### Results for crystals of space group Pm, density and mean nearest-neighbour distance

Below are 11 crystals of space group Pm with their density and mean nearest-neighbour distance. The values were calculated with SevenNet-0, using SevenNet. The mean atomic mass column comes from the formula, not from the calculations.

| crystal | density (g/cm³) | mean nearest-neighbour distance (Å) | mean atomic mass (u) |
|---|---|---|---|
| MgSnO2 | 4.563 | 2.034 | 44 |
| PtIrSiGe | 12.808 | 2.456 | 122 |
| Al6Sb2AsP3 | 3.339 | 2.430 | 48 |
| ZrHf2Ti3Al2Ni | 7.160 | 2.686 | 78 |
| ZnCdSeS | 4.834 | 2.461 | 72 |
| HfTi3Si4 | 5.793 | 2.511 | 54 |
| TaNbBi2O8 | 7.690 | 2.052 | 68 |
| Si3GeSn2N8 | 4.620 | 1.802 | 36 |
| ZrSi2GeO8 | 4.987 | 1.849 | 29 |
| Fe3NiB4 | 7.055 | 1.945 | 34 |
| GaIn2BP4 | 4.406 | 2.231 | 54 |

As a tendency, a larger mean nearest-neighbour distance goes with a higher mean atomic mass. Not every pair follows the tendency. Al6Sb2AsP3 has a larger mean nearest-neighbour distance than TaNbBi2O8 (2.430 Å against 2.052 Å), yet its mean atomic mass of 48 u is lower than the 68 u of TaNbBi2O8.

Of the crystals in the table, ZrHf2Ti3Al2Ni has the largest mean nearest-neighbour distance, 2.686 Å, and Si3GeSn2N8 the smallest mean nearest-neighbour distance, 1.802 Å. With mean nearest-neighbour distances of 2.456 Å and 2.461 Å, PtIrSiGe and ZnCdSeS are close in mean nearest-neighbour distance, yet their mean atomic masses of 122 u and 72 u are not.